The table below lists the lattice parameter c, elastic constant C44 and maximum zone-centre phonon frequency without LO shift of 10 crystals of space group P31m, calculated with GFN1-xTB in tblite 0.8.0.

```
crystal	c (Å)	C44 (GPa)	max. phonon at Γ, no LO shift (cm⁻¹)
Ga5SbAs6	6.5857	18.83	239.9
AlGa2In3P6	6.7328	25.11	383.4
In6P5N	6.8116	19.76	392.1
In6As3P2N	6.8440	12.55	396.3
Al6As3P2N	6.2229	25.50	459.1
Si5Sn	6.6751	29.00	480.5
ScIn5N6	5.6275	18.42	542.9
B6As5N	5.2860	122.36	796.3
Si5PbC6	5.3507	93.87	803.0
Si5SnC6	5.2872	94.25	805.4
```

On the whole, the lattice parameter c runs against the maximum zone-centre phonon frequency without LO shift: where the maximum zone-centre phonon frequency without LO shift is higher, the lattice parameter c is usually smaller. One departure from the trend: In6As3P2N has a higher maximum zone-centre phonon frequency without LO shift than Ga5SbAs6 (396.3 cm⁻¹ versus 239.9 cm⁻¹), while its lattice parameter c is larger (6.8440 Å versus 6.5857 Å). Averaged over the 3 crystals that contain silicon, the maximum zone-centre phonon frequency without LO shift is 696.3 cm⁻¹. For the rest of the table the mean is 458.6 cm⁻¹.